# Computed minimum direct gaps of crystals of space group C2

For 16 crystals of space group C2, the table gives the minimum direct gaps that GPAW yields at the HSE06@PBE level. We take the crystal structures as relaxed with PBEsol and do not relax them again. The column for mean atomic mass follows directly from each formula and involves no calculation of the crystal.

```
crystal       minimum direct gap (eV)  mean atomic mass (u)
B3AsO6                          6.526                  20.3
B3SbO6                          5.634                  25.0
Si3TeO8                         5.338                  28.3
ZrSi2GeO8                       6.466                  29.0
SiS2                            3.545                  30.7
B3BiO6                          5.741                  33.7
InAlN2                          2.054                  42.5
SiSnS4                          2.676                  45.8
Y2TaNbO8                        5.861                  48.3
ZnGa2Se2S2                      2.771                  61.0
Hf3Ge3N8                        2.940                  61.8
Ga3In5P8                        0.923                  64.4
Ga3In5S8                        1.467                  65.0
Al2Ga4SbAs4P                    1.307                  65.4
Hf2Se3S                         2.894                 104.3
Te8S                            0.542                 117.0
```

B3AsO6 shows the largest minimum direct gap in the table (6.526 eV), while Te8S shows the smallest (0.542 eV). A larger minimum direct gap tends to go with a lower mean atomic mass in this set. An exception is Y2TaNbO8, whose minimum direct gap of 5.861 eV is larger than that of SiS2 (3.545 eV), while its mean atomic mass, 48.3 u, is higher than that of SiS2, 30.7 u.